## Debye temperature and elastic constant C12 of crystals that contain cadmium

The table contains 10 crystals that contain cadmium together with their Debye temperature and elastic constant C12, which were calculated with SevenNet-l3i5 in SevenNet.

```json
[
  {"crystal": "MgCdPb2As4", "structure": "I-4", "elastic Debye temperature (K)": 159.7, "C12 (GPa)": 43.3},
  {"crystal": "CdSe", "structure": "wurtzite", "elastic Debye temperature (K)": 170.4, "C12 (GPa)": 38.5},
  {"crystal": "InCd2N", "structure": "R-3m", "elastic Debye temperature (K)": 174.6, "C12 (GPa)": 47.8},
  {"crystal": "Ba3CdP2O", "structure": "P4/mmm", "elastic Debye temperature (K)": 180.5, "C12 (GPa)": 18.1},
  {"crystal": "CdPbP2", "structure": "P-4m2", "elastic Debye temperature (K)": 209.2, "C12 (GPa)": 25.7},
  {"crystal": "In2CdSnO6", "structure": "P-6m2", "elastic Debye temperature (K)": 283.9, "C12 (GPa)": 150.1},
  {"crystal": "Zn2In2CdO6", "structure": "R3m", "elastic Debye temperature (K)": 339.2, "C12 (GPa)": 121.9},
  {"crystal": "CdCuO2", "structure": "P4/mmm", "elastic Debye temperature (K)": 365.5, "C12 (GPa)": 164.1},
  {"crystal": "Cd2Ru2O7", "structure": "Fd-3m", "elastic Debye temperature (K)": 450.3, "C12 (GPa)": 136.7},
  {"crystal": "Mg3Zn4CdO8", "structure": "R-3m", "elastic Debye temperature (K)": 475.4, "C12 (GPa)": 125.5}
]
```

When the crystals were compared, those with a higher Debye temperature mostly also had a higher elastic constant C12. This did not hold for Ba3CdP2O and MgCdPb2As4. The Debye temperature of Ba3CdP2O was higher, 180.5 K against 159.7 K, yet its elastic constant C12 was lower, 18.1 GPa against 43.3 GPa.

These calculations did not show whether all of these crystals can actually be made, and some of them exist only on paper.